**Calculated mean nearest-neighbour distance, lattice parameter b, band gap and lattice parameter c for crystals of space group Imm2 that contain tellurium**

The table below lists the mean nearest-neighbour distance, lattice parameter b, band gap and lattice parameter c of 6 crystals of space group Imm2 that contain tellurium, calculated with rVV10 in the unnamed plane-wave code.

```
crystal      mean nearest-neighbour distance (Å)   b (Å)  band gap (eV)   c (Å)
WMo3Te8                                    2.766  28.455            0.7  6.2334
NbMo3Te6Se2                                2.713  27.977            0.0  6.1591
WMo3Te6Se2                                 2.702  28.185            0.7  6.1132
Mo3SnTe6Se2                                2.763  30.264            0.0  6.0816
WMo3Te4Se4                                 2.635  27.674            0.7  5.9997
W2TeSe3                                    2.606  27.214            0.9  5.8919
```

Of all the crystals listed, WMo3Te8 comes out with the largest lattice parameter c (6.2334 Å), while W2TeSe3 has the smallest (5.8919 Å). In general, where the lattice parameter c is larger, the mean nearest-neighbour distance is larger too, with some exceptions. It does not hold for NbMo3Te6Se2 and Mo3SnTe6Se2. Here the crystal with the larger lattice parameter c, NbMo3Te6Se2 (6.1591 Å against 6.0816 Å), is also the one whose mean nearest-neighbour distance is smaller (2.713 Å against 2.763 Å).